Using UPET with PET-OMAD-S, we computed the mean nearest-neighbour distance, elastic constant C33 and Grüneisen parameter of 7 crystals of space group I4/mmm that contain silver. The table summarizes the results.

| crystal | mean nearest-neighbour distance (Å) | C33 (GPa) | Grüneisen parameter at 300 K |
|---|---|---|---|
| ScAg2 | 2.8756 | 176.18 | 1.8 |
| SrAg2Ge2 | 2.7088 | 108.07 | 2.2 |
| LuAg2 | 2.9449 | 146.77 | 1.9 |
| YAg2 | 2.9784 | 148.58 | 1.9 |
| Al3Ag | 2.8502 | 139.05 | 2.8 |
| SrAg2Si2 | 2.6290 | 133.71 | 1.9 |
| Ti2Ag | 2.8039 | 141.69 | 1.5 |

As the mean nearest-neighbour distance rises, the elastic constant C33 mostly rises too, though not in every case. Compare SrAg2Ge2 and SrAg2Si2: SrAg2Ge2 has the larger mean nearest-neighbour distance, 2.7088 Å against 2.6290 Å, yet its elastic constant C33 of 108.07 GPa is lower than the 133.71 GPa found for SrAg2Si2. In this set, the mean nearest-neighbour distance is largest for YAg2 (2.9784 Å) and smallest for SrAg2Si2 (2.6290 Å).